Crystals of space group Imma that contain sulfur: density, formation energy and mean nearest-neighbour distance

Using CP2K at the LDA level, we calculated the density, formation energy and mean nearest-neighbour distance of 6 crystals of space group Imma that contain sulfur. The values are listed below. The mean atomic mass is not a result of the calculations. It follows directly from the chemical formula.

<table>
<tr><th>crystal</th><th>density (g/cm³)</th><th>mean atomic mass (u)</th><th>formation energy (eV/atom)</th><th>mean nearest-neighbour distance (Å)</th></tr>
<tr><td>Pb4Se3S</td><td>8.667</td><td>137</td><td>-0.58</td><td>2.9445</td></tr>
<tr><td>Sn4Se3S</td><td>6.181</td><td>93</td><td>-0.45</td><td>2.8942</td></tr>
<tr><td>Ca3GeS</td><td>2.755</td><td>45</td><td>-1.19</td><td>2.7279</td></tr>
<tr><td>Ge4Se3S</td><td>5.707</td><td>70</td><td>-0.24</td><td>2.6922</td></tr>
<tr><td>TiSnS4</td><td>4.008</td><td>49</td><td>-0.93</td><td>2.4335</td></tr>
<tr><td>MgZnGeS4</td><td>3.632</td><td>42</td><td>-0.72</td><td>2.3918</td></tr>
</table>

The mean nearest-neighbour distance and the mean atomic mass broadly move together. A crystal with a larger mean nearest-neighbour distance will usually have a higher mean atomic mass, though not always. Compare Ca3GeS with Ge4Se3S: Ca3GeS has the larger mean nearest-neighbour distance (2.7279 Å against 2.6922 Å) but the lower mean atomic mass (45 u against 70 u).